Band gaps for a set of crystals of space group C2 that contain oxygen

For 11 crystals of space group C2 that contain oxygen, the band gaps were calculated with r2SCAN, using VASP. The values are collected below. These values rest on structures relaxed earlier with PBEsol. Unlike the other columns, the mean atomic mass comes from the formula, not from the calculations.

\begin{tabular}{lrr}
\hline
crystal & band gap (eV) & mean atomic mass (u) \\
\hline
WC3O8 & 0.000 & 28.99 \\
Lu2NbVO8 & 2.979 & 51.81 \\
V2Pb3O8 & 3.049 & 65.50 \\
SnC2O6 & 3.337 & 26.53 \\
Ta2Pb3O8 & 3.364 & 85.50 \\
Nb2Pb3O8 & 3.378 & 71.95 \\
SiGe2SnO8 & 3.540 & 35.00 \\
Si2GeSnO8 & 4.056 & 31.29 \\
LaYNb2O8 & 4.114 & 45.13 \\
LaScHf2O7 & 4.663 & 59.35 \\
HfTiSi6O16 & 5.021 & 27.12 \\
\hline
\end{tabular}

No crystal here has a band gap above that of HfTiSi6O16, which is 5.021 eV, and none has one below that of WC3O8, which is 0.000 eV. There is no clear connection here between the band gap and the mean atomic mass. A similar band gap does not mean a similar mean atomic mass: SnC2O6 and Nb2Pb3O8 have band gaps of 3.337 eV and 3.378 eV but mean atomic masses of 26.53 u and 71.95 u. Replacing one element by the next heavier one of its group changes the band gap in both directions: V2Pb3O8 3.049 eV, Nb2Pb3O8 3.378 eV, Ta2Pb3O8 3.364 eV. A calculation of this type cannot show that a crystal can be made. Several of the crystals here are so far only on paper.